Crystals that contain gold: computed Poisson's ratio, elastic constant C44 and mean nearest-neighbour distance

Each row is one of 9 crystals that contain gold. The columns hold the Poisson's ratio, elastic constant C44 and mean nearest-neighbour distance. We calculated them in UPET 0.3.1 with PET-OMat-S.

```
crystal         structure  Poisson's ratio  C44 (GPa)  mean nearest-neighbour distance (Å)
ThAl2Au2           P4/nmm           0.3106         58                                2.707
RbGa6Au4            P-6m2           0.3370         27                                2.783
Ni3Au5Sn8           P-3m1           0.3513         35                                2.671
Al5In3Au4           P-42m           0.3644         29                                2.671
InAuSn       half-Heusler           0.3662         15                                2.920
AuSn            NiAs type           0.3688         20                                2.858
In3CuAu2Sn6         P-3m1           0.3762         11                                2.866
AuSnSb              P2_13           0.3995         14                                2.797
Au4W                 I4/m           0.4478         33                                2.832
```

Compare the mean nearest-neighbour distance with the elastic constant C44. On the whole, a larger mean nearest-neighbour distance comes with a lower elastic constant C44. The tendency does not always hold. For AuSn the mean nearest-neighbour distance is 2.858 Å, for AuSnSb it is 2.797 Å. The elastic constant C44 of AuSn is 20 GPa, which is higher than the 14 GPa of AuSnSb.